Lattice parameter a, elastic constant C33 and elastic constant C13 across crystals of space group P4/nmm that contain silver

Below are 10 crystals of space group P4/nmm that contain silver with their lattice parameter a, elastic constant C33 and elastic constant C13, all computed at the PET-OMat-S level using UPET 0.3.1.

| crystal | a (Å) | C33 (GPa) | C13 (GPa) |
|---|---|---|---|
| CoAg | 2.7954 | 139.0 | 103.83 |
| ZrAg | 3.5039 | 134.6 | 81.23 |
| ZrAgGe2 | 3.9068 | 130.4 | 66.35 |
| CoCu4Ag2Rh | 3.9612 | 144.0 | 127.10 |
| Ag2AuPdSn2 | 4.0677 | 105.7 | 66.31 |
| CoAg2Sn | 4.1504 | 96.8 | 82.68 |
| SrCoAgAs2 | 4.3653 | 127.9 | 57.15 |
| MgAgSb | 4.4411 | 94.0 | 44.36 |
| LaAgSb2 | 4.4425 | 77.1 | 38.83 |
| SrAg2As2 | 4.4678 | 89.9 | 48.44 |

In this set, the lattice parameter a is largest for SrAg2As2 (4.4678 Å) and smallest for CoAg (2.7954 Å). As the elastic constant C33 rises, the lattice parameter a mostly drops, though not in every case. Compare CoCu4Ag2Rh and ZrAg: CoCu4Ag2Rh has the higher elastic constant C33, 144.0 GPa against 134.6 GPa, yet its lattice parameter a of 3.9612 Å is larger than the 3.5039 Å found for ZrAg.